## Crystals that contain potassium: minimum direct gaps

This table covers 8 crystals that contain potassium. Their minimum direct gaps were calculated with PBE using GPAW. Structural relaxation preceded these calculations and was done with r2SCAN. The mean atomic mass is not a calculated result. It follows from the chemical formula.

```
crystal     structure  minimum direct gap (eV)  mean atomic mass (u)
KScTi2O6         Amm2                     3.01                 27.58
KBrO3             R3m                     3.70                 33.40
K2TiCl6        P2_1/c                     2.19                 37.64
KSbO3             R-3                     3.23                 41.77
K2TeCl6        P2_1/c                     2.92                 46.50
K4PbO4            P-1                     1.88                 47.51
K3AuO           Pm-3m                     0.59                 66.05
K2SnI4BrCl       I4mm                     0.54                 91.10
```

The minimum direct gap ranges from 0.54 eV for K2SnI4BrCl to 3.70 eV for KBrO3. Crystals with a higher mean atomic mass tend to have a smaller minimum direct gap. Against the trend, KBrO3 combines a higher mean atomic mass than KScTi2O6 (33.40 u versus 27.58 u) with a larger minimum direct gap (3.70 eV versus 3.01 eV).